Calculated effective electron mass and band gap of crystals of space group R3m

The following table presents calculated values of the effective electron mass and band gap for 14 crystals of space group R3m. The calculations were performed in VASP with r2SCAN.

\begin{tabular}{lrr}
\hline
crystal & electron mass (mₑ) & band gap (eV) \\
\hline
BaSbH & 0.39 & 0.7 \\
Mg4CdSe2S3 & 0.26 & 2.8 \\
Al7As6P & 0.32 & 1.7 \\
Ga3InN4 & 0.12 & 0.9 \\
Y2ZnP2Br2 & 0.26 & 0.5 \\
Al4SbAs3 & 0.33 & 0.9 \\
Cs3RbLi2In2Cl12 & 0.85 & 4.0 \\
Zn3Be2TeS4 & 0.24 & 1.9 \\
Al4Sb3As & 0.14 & 0.8 \\
Al7Sb2P5 & 0.34 & 0.4 \\
Cd3HgTe4 & 0.05 & 0.5 \\
Y2Sc2InN5 & 0.39 & 1.0 \\
Ga5As2P3 & 0.20 & 1.5 \\
Mg2Zn3TeS4 & 0.21 & 0.7 \\
\hline
\end{tabular}

No clear connection between the band gap and the effective electron mass can be discerned in these data. Among these crystals, the band gap is largest for Cs3RbLi2In2Cl12 (4.0 eV) and smallest for Al7Sb2P5 (0.4 eV).